### Computed ionisation energy, electron affinity and minimum direct gap in films with (11-20) faces

Using VASP with HSE06, I calculated the ionisation energy, electron affinity and minimum direct gap of 13 films with (11-20) faces, as listed below. Before these runs, the structures had already been relaxed with r2SCAN.

```
crystal            crystal structure             film  ionisation energy (eV)  electron affinity (eV)  minimum direct gap (eV)
Al3GaO6(11-20)                   R-3            9.8 Å                     9.0                   3.742                     5.22
MgZnO2(11-20)                   P3m1            8.2 Å                     6.8                   3.004                     3.79
ZnHgSe2(11-20)                  P3m1            4.1 Å                     6.4                   3.532                     2.88
Al4GaAsP4(11-20)                 R3m            3.9 Å                     6.4                   3.470                     3.01
GaAlAs2(11-20)                   R3m            4.0 Å                     5.9                   3.420                     2.65
AlIn2P2N(11-20)                 P3m1            7.7 Å                     5.8                   4.139                     1.64
Zr2HfS6(11-20)                 P-3m1            9.4 Å                     5.7                   4.576                     1.29
Al2SbAs(11-20)                  P3m1            8.4 Å                     5.6                   3.563                     2.06
GaHgSbTe(11-20)                  R3m           11.1 Å                     5.1                   3.918                     1.23
InSb(11-20)                 wurtzite            9.2 Å                     5.1                   3.530                     1.62
SiSn(11-20)                 wurtzite  8.4 Å, H-capped                     5.1                   3.007                     2.40
ScAlN2(11-20)                    R3m            8.2 Å                     4.8                   1.960                     2.84
CaZrNi2Sb2(11-20)                R3m            4.3 Å                     3.8                   2.761                     1.09
```

The smallest minimum direct gap belonged to CaZrNi2Sb2(11-20) (1.09 eV) and the largest minimum direct gap to Al3GaO6(11-20) (5.22 eV). Crystals with a higher ionisation energy mostly had a larger minimum direct gap as well. Zr2HfS6(11-20) and ScAlN2(11-20) did not fit this. The ionisation energy of Zr2HfS6(11-20) was higher (5.7 eV against 4.8 eV), but its minimum direct gap was smaller, 1.29 eV against 2.84 eV. I split the table into the 4 crystals that contain antimony and the remainder. The mean minimum direct gap was 1.50 eV for the first group and 2.86 eV for the second.